Crystals that contain vanadium, density and mean nearest-neighbour distance

The numbers in this table are calculated, not measured: density and mean nearest-neighbour distance for 15 crystals that contain vanadium, from PBEsol runs in GPAW. The mean atomic mass doesn't depend on the calculations at all. It follows from the formula.

```
crystal	structure	mean atomic mass (u)	density (g/cm³)	mean nearest-neighbour distance (Å)
VSiC2	P6_3mc	25.76	3.913	1.905
NbV2B6	R-3m	28.85	5.816	1.934
Ta2VC3	C2/c	74.81	11.991	2.137
Ta3VC4	P2_1/m	80.23	12.698	2.162
VPtSiGe	Pm	86.68	9.664	2.466
VSi2	P6_222	35.70	4.726	2.477
VAs	NiAs type	62.93	7.094	2.478
HfNb2VSi8	Imm2	53.33	6.050	2.502
Ti3V2Si3	P6_3/mcm	41.22	4.869	2.517
TiVSiGe	Pmmm	49.88	5.851	2.525
Ti2NbVSi4	Pmm2	43.99	5.142	2.552
Ti3VSi4	Pmmm	38.36	4.609	2.560
V2Sn	I4/mmm	73.53	7.914	2.624
V3Ge	Cu3Au type	56.36	7.068	2.656
Zr2V3Ni	R-3m	65.66	7.040	2.659
```

Zr2V3Ni comes out with the largest mean nearest-neighbour distance, 2.659 Å. The smallest mean nearest-neighbour distance belongs to VSiC2, at 1.905 Å. Sorting by mean nearest-neighbour distance leaves the mean atomic mass column without any clear trend.

Keep in mind that these calculations say nothing about whether every crystal here can actually be made. Some exist only on paper.